The data cover 11 crystals of space group Cm. For each one the table gives the bulk modulus, longitudinal speed of sound and Debye temperature. We calculated them with PET-OMAD-S, using UPET 0.3.1.

| crystal | bulk modulus (GPa) | longitudinal speed of sound (km/s) | elastic Debye temperature (K) |
|---|---|---|---|
| Cd4Te3S | 43.4 | 3.291 | 163 |
| AlGaIn3Sb5 | 45.6 | 3.742 | 214 |
| Si3Ge3Pb2 | 56.0 | 3.986 | 247 |
| Mg4TeSe3 | 43.3 | 4.175 | 211 |
| Al4Ga2Sb3As3 | 55.9 | 4.646 | 294 |
| TaNbSb2 | 140.0 | 4.678 | 303 |
| Hf2TaVC2 | 170.5 | 4.805 | 359 |
| Si4GeSn2C | 80.3 | 5.610 | 379 |
| GaIn3N4 | 138.1 | 5.646 | 401 |
| B3SbAsP | 134.6 | 7.209 | 597 |
| Si7GeC2 | 115.8 | 8.172 | 620 |

In most cases, the Debye temperature is higher where the longitudinal speed of sound is higher. This is a tendency, not a rule. One exception is Mg4TeSe3. It has a higher longitudinal speed of sound than AlGaIn3Sb5 (4.175 km/s against 3.742 km/s), but its Debye temperature is lower (211 K against 214 K). Among these crystals, the longitudinal speed of sound of Si7GeC2 is highest, at 8.172 km/s. The longitudinal speed of sound of Cd4Te3S is lowest, at 3.291 km/s.